Here we collect 7 crystals that contain strontium. For each, the elastic constant C33, Young's modulus, elastic constant C44 and elastic constant C13 were calculated with SevenNet-0+D3(BJ), using SevenNet.

| crystal | C33 (GPa) | Young's modulus (GPa) | C44 (GPa) | C13 (GPa) |
|---|---|---|---|---|
| SrZrI2O2 (P4mm) | 34.3 | 58 | 13.42 | 17.11 |
| SrZnNF (P4/nmm) | 139.2 | 78 | 18.58 | 40.53 |
| Sr2NiSeO6 (I4/m) | 205.2 | 143 | 36.14 | 97.47 |
| BaSr2MgGe2O8 (P-3m1) | 245.3 | 134 | 46.27 | 48.38 |
| Sr2TaInO6 (P4/mmm) | 267.0 | 187 | 47.73 | 78.67 |
| SrCaHf2O6 (P4/mmm) | 348.3 | 227 | 62.27 | 77.60 |
| SrTaNO2 (P4mm) | 228.5 | 239 | 86.95 | 95.97 |

Crystals with a higher Young's modulus mostly have a higher elastic constant C44 as well, although this is a tendency rather than a strict rule. Compare Sr2NiSeO6 with BaSr2MgGe2O8. Although the Young's modulus of Sr2NiSeO6 (143 GPa) is higher than that of BaSr2MgGe2O8 (134 GPa), the elastic constant C44 of Sr2NiSeO6 (36.14 GPa) is lower than that of BaSr2MgGe2O8 (46.27 GPa).